# Formation energy, density and lattice parameter a in a set of crystals of space group P3m1 that contain carbon

Below are the formation energy, density and lattice parameter a of 11 crystals of space group P3m1 that contain carbon. We calculated them with revPBE, using GPAW. Unlike the other values, the mean atomic mass is simply worked out from the formula.

\begin{tabular}{lrrrr}
\hline
crystal & mean atomic mass (u) & formation energy (eV/atom) & density (g/cm³) & a (Å) \\
\hline
VGaC2 & 36.2 & 0.46 & 4.702 & 3.33 \\
Si2Ge2PbC & 70.1 & 0.39 & 5.427 & 3.93 \\
NbGaC2 & 46.7 & 0.35 & 5.474 & 3.44 \\
TaSi2Ge2C & 65.7 & 0.28 & 5.810 & 3.79 \\
TaGaC2 & 68.7 & 0.33 & 8.023 & 3.44 \\
TiTaC & 80.3 & -0.63 & 9.725 & 3.10 \\
TiTa2VC2 & 80.8 & -0.56 & 10.143 & 3.07 \\
Ta2NbVC2 & 88.3 & -0.56 & 10.881 & 3.10 \\
HfMoC & 95.5 & -0.45 & 11.011 & 3.15 \\
Ta2VWC2 & 103.5 & -0.47 & 13.148 & 3.08 \\
HfWC & 124.8 & -0.43 & 14.449 & 3.14 \\
\hline
\end{tabular}

On the whole, a crystal with a higher formation energy also has a larger lattice parameter a. This is a tendency, not a law. VGaC2 and TaSi2Ge2C break the pattern. With 0.46 eV/atom against 0.28 eV/atom, VGaC2 has the higher formation energy. Its lattice parameter a of 3.33 Å is smaller than the 3.79 Å of TaSi2Ge2C. Look at this series, where one element moves down a group: VGaC2 0.46 eV/atom, NbGaC2 0.35 eV/atom, TaGaC2 0.33 eV/atom. The formation energy falls at every step. The mean formation energy is 0.38 eV/atom for the 3 crystals that contain gallium, and -0.30 eV/atom for the rest.

revPBE usually gives volumes slightly larger than measured. Densities therefore come out slightly too low. Calculations like these do not tell us whether every crystal here can be made. Some exist only on paper.